### Computed band gap and volume per atom of crystals that contain oxygen

Calculations with PBE in SIESTA 5.4.2 provided the band gap and volume per atom of the 15 crystals that contain oxygen collected in the following table.

| crystal | structure | band gap (eV) | volume per atom (Å³) |
|---|---|---|---|
| Sr3ZrSn2O9 | P4/mmm | 1.123 | 14.3 |
| Na3VO4 | I-42m | 3.787 | 15.5 |
| CaPdSO | Pmmm | 0.000 | 17.7 |
| OsO3 | ReO3 type | 0.000 | 13.4 |
| TaAlGe2O6 | Fm-3m | 1.946 | 11.6 |
| MoO3 | P4/nmm | 0.000 | 14.8 |
| HfO2 | P4_2/mnm | 3.792 | 12.8 |
| Sr2RuS2O2 | I4/mmm | 0.000 | 17.9 |
| Re2MoO9 | P4/mmm | 0.000 | 13.7 |
| Sr2ZrHfO6 | P2_1/c | 3.733 | 14.1 |
| Ba2TaGaO6 | P4/mmm | 1.157 | 13.8 |
| Sr2TiRuO6 | P4/mmm | 0.000 | 12.3 |
| Sc2Sn2O7 | Fd-3m | 2.494 | 12.3 |
| Ca2TiReO6 | Fm-3m | 0.000 | 12.0 |
| LaAlO3 | P6_3/mmc | 3.205 | 14.0 |

No evident connection between the band gap and the volume per atom can be discerned in these data. The values of the volume per atom span the interval between 11.6 Å³, found for TaAlGe2O6, and 17.9 Å³, found for Sr2RuS2O2.

The band gaps given by PBE are typically lower than those found by measurement.